Below you will find 8 crystals of space group Cmcm. Their densities of states near the Fermi level were calculated with PBE, and Elk was the program used. These calculations start from structures that had already been relaxed with PBEsol. The mean atomic mass in the table is not a calculated result. It follows directly from the chemical formula.

\begin{tabular}{lrr}
\hline
crystal & mean atomic mass (u) & DOS within 0.2 eV of the Fermi level (states/eV per atom) \\
\hline
BaPb & 172 & 0.42 \\
TaCu & 122 & 0.71 \\
BaSi & 83 & 0.31 \\
ZrCu & 77 & 0.92 \\
Ga & 70 & 0.36 \\
YSi & 58 & 0.53 \\
SrSi & 58 & 0.37 \\
CaSi & 34 & 0.45 \\
\hline
\end{tabular}

Among these crystals, ZrCu has the highest density of states near the Fermi level (0.92 states/eV per atom). The lowest value, 0.31 states/eV per atom, is found for BaSi. Next, look at density of states near the Fermi level against mean atomic mass. Here the values do not follow any clear pattern.